**Calculated Young's modulus and volume per atom of crystals that contain hafnium**

The table below lists the Young's modulus and volume per atom of 8 crystals that contain hafnium, all calculated with r2SCAN+rVV10 in the unnamed plane-wave code.

| crystal | Young's modulus (GPa) | volume per atom (Å³) |
|---|---|---|
| MgHfAl2O6 (P4/mmm) | 333.33 | 9.39 |
| SrHfAl2O6 (P4/mmm) | 369.09 | 9.89 |
| MgHf2ZnO6 (R3) | 180.82 | 11.40 |
| HfN (rock salt) | 429.57 | 11.50 |
| Sr2HfPbO6 (Fm-3m) | 211.53 | 14.36 |
| HfTiCl8 (P2) | 21.55 | 25.71 |
| HfCl4 (P2/c) | 20.64 | 26.83 |
| HfTe5 (Cmcm) | 31.28 | 33.66 |

Where the Young's modulus is higher, the volume per atom is mostly smaller. For HfN and MgHfAl2O6 the tendency does not hold. With 429.57 GPa, the Young's modulus of HfN is higher than the 333.33 GPa of MgHfAl2O6, yet its volume per atom, 11.50 Å³, is larger than 9.39 Å³. With 33.66 Å³, HfTe5 shows the largest volume per atom of the set, whereas MgHfAl2O6, at 9.39 Å³, shows the smallest volume per atom. Taken on their own, the 4 crystals that contain oxygen give a mean volume per atom of 11.26 Å³, against 24.42 Å³ for the rest.